Calculated distance to the site's neighbours, density of states near the Fermi level and change in volume per atom of 9 palladium-doped crystals are given below. Method: r2SCAN. Program: VASP 6.6.1.

\begin{tabular}{lrrrrr}
\hline
crystal & crystal structure & defect & mean distance to neighbours (Å) & DOS within 0.4 eV of the Fermi level (states/eV per atom) & change in volume (\%) \\
\hline
RuO2 & P4\_2/mnm & Pd-doped, cell of 24 atoms & 2.041 & 0.53 & 0.589 \\
AlRu & CsCl type & Pd-doped, cell of 32 atoms & 2.599 & 0.76 & 0.654 \\
CoNiSi2Ge2 & R3m & Pd-doped, cell of 24 atoms & 2.490 & 0.25 & 3.214 \\
Ir & fcc & Pd-doped, cell of 27 atoms & 2.746 & 0.90 & 0.138 \\
Al2Cu & I4/mcm & Pd-doped, cell of 24 atoms & 2.567 & 0.34 & 1.402 \\
Al2CoRu & R-3m & Pd-doped, cell of 32 atoms & 2.722 & 0.42 & 1.201 \\
MgAu & CsCl type & Pd-doped, cell of 32 atoms & 2.802 & 0.26 & -0.690 \\
Ni3Pt & Cu3Au type & Pd-doped, cell of 32 atoms & 2.619 & 1.16 & 1.260 \\
Li2GaRh & F-43m & Pd-doped, cell of 32 atoms & 2.610 & 0.33 & 0.704 \\
\hline
\end{tabular}

Pd-doped Ni3Pt has the highest density of states near the Fermi level in the table (1.16 states/eV per atom), Pd-doped CoNiSi2Ge2 the lowest (0.25 states/eV per atom). Sorting by change in volume per atom gives no clear pattern in density of states near the Fermi level.